The volume per atom, band gap and effective electron mass of crystals of space group R-3m

The table lists the volume per atom, band gap and effective electron mass of 7 crystals of space group R-3m, calculated with r2SCAN+rVV10 in VASP 6.6.1.

| crystal | volume per atom (Å³) | band gap (eV) | electron mass (mₑ) |
|---|---|---|---|
| AlAuO2 | 11.0 | 0.9 | 0.6 |
| LiInO2 | 10.8 | 3.0 | 0.3 |
| B6O | 7.3 | 2.1 | 0.3 |
| NaCuBr2 | 21.9 | 1.8 | 0.3 |
| NaTlO2 | 13.2 | 1.0 | 0.3 |
| Tl2O | 22.7 | 0.8 | 0.2 |
| Bi2Te3 | 35.1 | 0.7 | 0.1 |

The largest band gap belongs to LiInO2, at 3.0 eV. The smallest band gap belongs to Bi2Te3, at 0.7 eV. As a tendency, a larger band gap goes with a smaller volume per atom. A few crystals may depart from it. An exception can be seen in NaCuBr2 and AlAuO2. With a band gap of 1.8 eV against 0.9 eV, NaCuBr2 has the larger band gap, and still its volume per atom is larger: 21.9 Å³ against 11.0 Å³ for AlAuO2.